Elastic constant C13, elastic constant C11 and maximum zone-centre phonon frequency without LO shift for a set of crystals that contain scandium

Calculations with MACE-MPA-0+D3(BJ) in MACE 0.3.16 were performed for 9 crystals that contain scandium, and the resulting elastic constant C13, elastic constant C11 and maximum zone-centre phonon frequency without LO shift are collected in the table below.

```
crystal,C13 (GPa),C11 (GPa),"max. phonon at Γ, no LO shift (cm⁻¹)"
ScInO3 (R3c),111,283.46,623.5
ScInO3 (R-3c),83,251.44,627.8
LiScO2 (P4_12_12),53,84.68,629.8
YSc2N3 (P-3m1),89,382.91,645.2
LaYSc2O6 (P-3m1),110,219.44,692.5
Sc3AlGaN5 (I4mm),139,417.88,700.6
Sc2Al2InN5 (I4/mmm),127,424.27,748.1
LaScAl2O6 (P4/mmm),125,345.03,879.7
PrSc3B4O12 (R32),89,261.79,1231.7
```

The highest elastic constant C11 in the table is found for Sc2Al2InN5 (424.27 GPa), the lowest for LiScO2 (84.68 GPa). Crystals with a higher elastic constant C11 mostly have a higher elastic constant C13 as well.

YSc2N3 and ScInO3 (R3c) run against this tendency. Although YSc2N3 has the higher elastic constant C11 (382.91 GPa, compared with 283.46 GPa for ScInO3 (R3c)), its elastic constant C13 of 89 GPa is lower than the 111 GPa of ScInO3 (R3c). Averaged over the 6 crystals that contain oxygen, the elastic constant C11 is 240.97 GPa, and averaged over the others, 408.35 GPa.